**Crystals with the cubic Laves structure: lattice parameter a, density of states near the Fermi level and density**

For 7 crystals with the cubic Laves structure, the lattice parameter a, density of states near the Fermi level and density were calculated with rev-vdW-DF2 using CP2K, and the results are given below. The column for mean atomic mass was derived from the chemical formula, not calculated.

```
crystal  a (Å)  DOS within 0.2 eV of the Fermi level (states/eV per atom)  mean atomic mass (u)  density (g/cm³)
CaAl2    8.004                                                       0.47                  31.3             2.44
YAl2     7.864                                                       0.62                  47.6             3.90
BaAl2    8.545                                                       0.57                  63.8             4.07
LuAl2    7.701                                                       0.61                  76.3             6.66
CaPt2    7.677                                                       0.71                 143.4            12.63
YPt2     7.661                                                       0.57                 159.7            14.16
BaPt2    8.042                                                       0.62                 175.8            13.47
```

Of all entries, the density of YPt2 was highest (14.16 g/cm³), and that of CaAl2 was lowest (2.44 g/cm³). As a tendency, the mean atomic mass was higher for crystals with a higher density. One exception was YPt2: its density was higher than that of BaPt2 (14.16 g/cm³ against 13.47 g/cm³), yet its mean atomic mass was lower (159.7 u against 175.8 u). For BaPt2 the atoms were heavier on average than for YPt2, but they took up more room (21.7 Å³ against 18.7 Å³), and this made BaPt2 the less dense one. The 3 crystals that contain platinum had a mean density of 13.42 g/cm³, the others one of 4.27 g/cm³.